The values below are calculated, not measured. They give the volume per atom and density of 20 crystals with the cubic Laves structure, from PBE runs in the unnamed plane-wave code. Note one point about the mean atomic mass. It is taken from the formula, not calculated.

| crystal | volume per atom (Å³) | density (g/cm³) | mean atomic mass (u) |
|---|---|---|---|
| PdPt2 | 16.80 | 16.4 | 166 |
| W2Ge | 17.65 | 13.8 | 147 |
| CdAu2 | 20.30 | 13.8 | 169 |
| ZnW2 | 17.41 | 13.8 | 144 |
| Ag2Pt | 17.58 | 12.9 | 137 |
| Ag2Au | 18.81 | 12.1 | 138 |
| TiHg2 | 21.15 | 11.8 | 150 |
| Cr2Tl | 15.45 | 11.0 | 103 |
| AgBi2 | 32.01 | 9.1 | 175 |
| CsRh2 | 21.79 | 8.6 | 113 |
| SrPb2 | 35.09 | 7.9 | 167 |
| In2As | 26.71 | 6.3 | 102 |
| Ca2W | 24.46 | 6.0 | 88 |
| Zr2Ti | 22.09 | 5.8 | 77 |
| AgBr2 | 29.65 | 5.0 | 89 |
| MgGe2 | 20.56 | 4.6 | 57 |
| Si2Ge | 16.44 | 4.3 | 43 |
| Ca2S | 30.94 | 2.0 | 37 |
| Cs2Rb | 112.50 | 1.7 | 117 |
| CsRb2 | 102.10 | 1.6 | 101 |

Of all crystals here, PdPt2 has the highest density. Its value is 16.4 g/cm³. The lowest density belongs to CsRb2, with 1.6 g/cm³. As a rule, the density is higher where the mean atomic mass is higher. The rule does not always hold. ZnW2 and AgBi2 are a counterexample. With 175 u against 144 u, AgBi2 has the higher mean atomic mass. But its density is lower: 9.1 g/cm³, against 13.8 g/cm³ for ZnW2. Compared with ZnW2, the crystal AgBi2 has heavier atoms. It is still less dense. The whole reason lies in the volume per atom, which is 32.01 Å³ for AgBi2 and only 17.41 Å³ for ZnW2. Density is the mean atomic mass divided by that volume. SrPb2 and Ag2Pt also break the trend. The mean atomic mass of SrPb2 is higher, at 167 u against 137 u. But the density of SrPb2 is lower, at 7.9 g/cm³ against 12.9 g/cm³. Density equals mean atomic mass divided by volume per atom. For SrPb2 the mean atomic mass is larger than for Ag2Pt. But the volume per atom is larger too, 35.09 Å³ against 17.58 Å³. The volume wins, and SrPb2 is less dense. Cr2Tl and CsRb2 have nearly the same mean atomic mass: 103 u and 101 u. Their density differs clearly, 11.0 g/cm³ against 1.6 g/cm³. Split the table in two. The 3 crystals that contain caesium have a mean density of 4.0 g/cm³. The remaining ones average 9.2 g/cm³.